Crystals that contain erbium: density, maximum zone-centre phonon frequency without LO shift and mean nearest-neighbour distance

This page collects calculated density, maximum zone-centre phonon frequency without LO shift and mean nearest-neighbour distance for 14 crystals that contain erbium. The calculations used PET-OMat-S as implemented in UPET. The mean atomic mass is not a calculated result. It follows from the formula.

```
crystal           density (g/cm³)  max. phonon at Γ, no LO shift (cm⁻¹)  mean nearest-neighbour distance (Å)  mean atomic mass (u)
ErNi4Re (F-43m)             12.07                                346.56                                2.556                 98.04
ErNbMo4 (F-43m)              9.71                                321.10                                2.842                107.33
ErYCdHg (F-43m)              9.18                                119.14                                3.221                142.29
ErSb (rock salt)             8.23                                130.57                                3.078                144.51
ErZrC4 (Pmmm)                8.13                                920.57                                1.904                 51.09
ErYCdAg (F-43m)              7.95                                131.59                                3.185                119.11
ErTlSe2 (R-3m)               7.57                                156.71                                2.984                132.40
ErP (rock salt)              7.44                                208.41                                2.807                 99.12
ErYZnCd (F-43m)              7.37                                132.21                                3.166                108.49
ErScC4 (Pmmm)                7.25                                945.06                                1.884                 43.38
ErNbO4 (I-4m2)               6.02                                661.84                                2.038                 54.03
ErMg (CsCl type)             6.00                                213.60                                3.254                 95.78
ErVO4 (I-4m2)                5.76                                680.21                                1.936                 47.03
K3ErI6 (Fm-3m)               3.40                                136.93                                3.329                104.60
```

Sorting by maximum zone-centre phonon frequency without LO shift roughly reverses the order by mean nearest-neighbour distance: a higher maximum zone-centre phonon frequency without LO shift mostly goes with a smaller mean nearest-neighbour distance. The tendency does not hold for ErMg and ErSb. With a maximum zone-centre phonon frequency without LO shift of 213.60 cm⁻¹ against 130.57 cm⁻¹, ErMg still has a mean nearest-neighbour distance of 3.254 Å, which is larger than the 3.078 Å of ErSb. A further case is K3ErI6 against ErYCdHg: maximum zone-centre phonon frequency without LO shift of 136.93 cm⁻¹ for K3ErI6 and 119.14 cm⁻¹ for ErYCdHg, so K3ErI6 has the higher maximum zone-centre phonon frequency without LO shift, whereas the mean nearest-neighbour distance of K3ErI6 is larger (3.329 Å against 3.221 Å).